**Calculated longitudinal speed of sound, Debye temperature and shear modulus of crystals that contain germanium**

This section records the longitudinal speed of sound, Debye temperature and shear modulus calculated for 7 crystals that contain germanium. All values came from PBEsol calculations carried out in the unnamed plane-wave code. Whether every one of these crystals could be synthesised was not addressed by the calculations. Some were known only as hypothetical structures.

| crystal | longitudinal speed of sound (km/s) | elastic Debye temperature (K) | shear modulus (GPa) |
|---|---|---|---|
| ZrTiSi2Ge2 (F222) | 6.71 | 537.6 | 100 |
| SiGe (Imm2) | 6.31 | 450.4 | 56 |
| Fe8Si7Ge (R3) | 7.87 | 682.8 | 143 |
| Ca3GeO (Imma) | 5.73 | 398.6 | 37 |
| Cs2GePbCl6 (Fm-3m) | 3.33 | 184.8 | 12 |
| Cu2GeTeS2 (Imm2) | 4.69 | 297.2 | 32 |
| HfMnIrGe (F-43m) | 4.78 | 320.4 | 78 |

No crystal in the table exceeded Fe8Si7Ge in Debye temperature (682.8 K), and none fell below Cs2GePbCl6 (184.8 K). Every crystal held the same position in the ranking by Debye temperature as in the ranking by longitudinal speed of sound. The 3 crystals that contain silicon had a mean Debye temperature of 556.9 K, compared with 300.2 K for the others.